For this exercise I calculated the density of states near the Fermi level and Fermi velocity of 6 crystals of space group R-3m that contain nitrogen with LDA, running FLEUR, and collected the results in the table below. The crystal structures come from an earlier relaxation with r2SCAN. Only the mean atomic mass is not a calculated result here. The formula determines it.

```
crystal,DOS within 0.2 eV of the Fermi level (states/eV per atom),mean atomic mass (u),mean Fermi velocity (×10⁵ m/s)
ScTiN2,0.3,30.2,5.8
ScVN2,0.5,31.0,3.4
Mg2InN,0.3,44.4,5.5
ScHfN2,0.2,62.9,8.5
InCd2N,0.4,88.4,5.1
Hf2CN,0.2,95.7,8.9
```

Crystals with a higher Fermi velocity mostly have a lower density of states near the Fermi level. No crystal in the table has a Fermi velocity above that of Hf2CN (8.9 ×10⁵ m/s) or below that of ScVN2 (3.4 ×10⁵ m/s).